The table lists the density of states near the Fermi level, mean nearest-neighbour distance and formation energy of 9 crystals of four elements. All values were calculated with GAM in VASP.

| crystal | structure | DOS within 0.2 eV of the Fermi level (states/eV per atom) | mean nearest-neighbour distance (Å) | formation energy (eV/atom) |
|---|---|---|---|---|
| Nb2VCN2 | I4/mmm | 0.5 | 2.08 | -0.227 |
| Nb2MoCN2 | I4/mmm | 0.5 | 2.11 | -0.022 |
| TiNb2CN2 | I4/mmm | 0.3 | 2.11 | -0.418 |
| ZrNb2CN2 | I4/mmm | 0.4 | 2.19 | -0.359 |
| KBaHf2O6 | Fm-3m | 0.6 | 2.27 | -2.586 |
| Sc2Al4FeGe2 | I4/mmm | 0.4 | 2.57 | -0.189 |
| Sr2NiCuP2 | P-6m2 | 0.4 | 2.61 | -0.444 |
| Sc2Zn4FeGe2 | I4/mmm | 0.5 | 2.66 | -0.047 |
| Sr2NiCuSb2 | P-6m2 | 0.7 | 2.89 | -0.321 |

The densities of states near the Fermi level and the formation energies of these crystals appear unrelated. No crystal in the table exceeds the formation energy of Nb2MoCN2, which is -0.022 eV/atom. None falls below that of KBaHf2O6, which is -2.586 eV/atom.